Calculations with PBE in GPAW give the formation energy and volume per atom of the 10 crystals of space group P3m1 listed in the table below. Unlike the other columns, the mean atomic mass is not calculated but follows from the formula alone.

| crystal | formation energy (eV/atom) | volume per atom (Å³) | mean atomic mass (u) |
|---|---|---|---|
| B5SbN6 | −0.475 | 7.37 | 21.7 |
| Ti3Al2Mo3C4 | −0.496 | 12.48 | 44.5 |
| Ag2AuSn | 0.059 | 20.12 | 132.9 |
| InCuSn | 0.091 | 21.91 | 99.0 |
| Nb3VC2 | −0.510 | 13.37 | 58.9 |
| AuSn2SbSe5 | −0.212 | 26.04 | 105.7 |
| CrWTeO9 | −1.318 | 13.25 | 42.3 |
| CdAg2Au | −0.043 | 18.67 | 131.3 |
| HfTiWN3 | −1.050 | 10.52 | 75.4 |
| HfTiMoN3 | −1.139 | 10.53 | 60.7 |

The volume per atom tends to follow the mean atomic mass. Crystals whose mean atomic mass is higher mostly show a larger volume per atom, though not in every case. HfTiWN3 is an exception: its mean atomic mass is higher than that of CrWTeO9 (75.4 u against 42.3 u), yet its volume per atom is smaller, 10.52 Å³ against 13.25 Å³.

It is useful to split the table. The 3 crystals that contain tin average 22.69 Å³ in volume per atom, while the others average 12.31 Å³. The volume per atom spans a range from 7.37 Å³ for B5SbN6 up to 26.04 Å³ for AuSn2SbSe5. Calculations with PBE usually give slightly larger volumes than measurement, and therefore slightly lower densities.